### Crystals of three elements: band gaps

For 10 crystals of three elements, the band gaps were calculated with PBE0 using VASP 6.6.1. The results are given below. The calculations used structures previously relaxed with r2SCAN. The mean atomic mass is not a calculated result but follows from the formula.

| crystal | structure | band gap (eV) | mean atomic mass (u) |
|---|---|---|---|
| SiGeO4 | P-6m2 | 6.998 | 27.5 |
| YScO3 | R-3 | 6.973 | 36.4 |
| LuYO3 | Pnma | 6.815 | 62.4 |
| CaZrO3 | cubic perovskite | 5.666 | 35.9 |
| Na3CrCl6 | P-31c | 5.111 | 33.4 |
| GaAsS4 | I-4 | 3.642 | 45.5 |
| In2CdS4 | Ama2 | 2.773 | 67.2 |
| BaCu2S2 | I4/mmm | 2.143 | 65.7 |
| CdPbO3 | R-3 | 1.790 | 73.5 |
| In3As2P | C222_1 | 1.342 | 87.5 |

Where the band gap is larger, the mean atomic mass is usually lower. The tendency does not hold for YScO3 and Na3CrCl6. The band gap of YScO3 is larger, 6.973 eV against 5.111 eV, but its mean atomic mass, 36.4 u, is higher than that of Na3CrCl6, 33.4 u. At 6.998 eV, the band gap of SiGeO4 is the largest in the set. That of In3As2P, 1.342 eV, is the smallest.